For 6 crystals of three elements I ran AM05 calculations in Quantum ESPRESSO 7.5. The table gives the resulting effective hole mass, minimum direct gap and effective electron mass. All structures had been relaxed with r2SCAN first.

| crystal | structure | hole mass (mₑ) | minimum direct gap (eV) | electron mass (mₑ) |
|---|---|---|---|---|
| CsNbO3 | Amm2 | 2.669 | 4.35 | 1.44 |
| Ga2BN3 | R3 | 0.604 | 2.57 | 0.32 |
| Na3BN2 | P2_1/c | 3.251 | 1.97 | 0.46 |
| La2Se2S | P-3m1 | 0.385 | 1.76 | 0.55 |
| GaBP2 | P-4m2 | 0.236 | 0.69 | 0.25 |
| LaTeCl | P4/nmm | 0.438 | 0.57 | 0.40 |

The minimum direct gap is largest for CsNbO3, with 4.35 eV, and smallest for LaTeCl, with 0.57 eV. Crystals with a larger minimum direct gap mostly have a larger effective hole mass too. CsNbO3 and Na3BN2 go against this. CsNbO3 has the larger minimum direct gap (4.35 eV against 1.97 eV), yet its effective hole mass is smaller: 2.669 mₑ against 3.251 mₑ.